The table lists the transverse speed of sound, Young's modulus, volume per atom and elastic constant C44 of 8 crystals of three elements. All values were calculated with PET-OMat-S in UPET.

| crystal | transverse speed of sound (km/s) | Young's modulus (GPa) | volume per atom (Å³) | C44 (GPa) |
|---|---|---|---|---|
| AuPtSn2 (P-3m1) | 1.34 | 59.2 | 22.19 | 25.42 |
| AlNiCu3 (R3m) | 2.62 | 138.3 | 12.20 | 51.16 |
| NiCu3Ru (I4mm) | 2.49 | 161.5 | 12.07 | 94.53 |
| HfTaC2 (P-4m2) | 2.38 | 163.9 | 14.96 | 74.21 |
| Al5Ni4Pt (P4/mmm) | 2.87 | 164.2 | 12.56 | 105.71 |
| InBO3 (R-3c) | 3.64 | 181.4 | 10.90 | 61.62 |
| Zr2RuN3 (P-3m1) | 4.12 | 349.7 | 11.19 | 157.27 |
| Ta5SiB2 (I4/mcm) | 3.52 | 421.9 | 14.12 | 192.23 |

Ordering the crystals by rising transverse speed of sound puts them roughly in order of falling volume per atom. Compare Ta5SiB2 and NiCu3Ru. The transverse speed of sound is 3.52 km/s for Ta5SiB2 and 2.49 km/s for NiCu3Ru, so Ta5SiB2 has the higher transverse speed of sound. Still, its volume per atom of 14.12 Å³ is larger than the 12.07 Å³ of NiCu3Ru. Of all entries, AuPtSn2 has the largest volume per atom (22.19 Å³) and InBO3 the smallest volume per atom (10.90 Å³).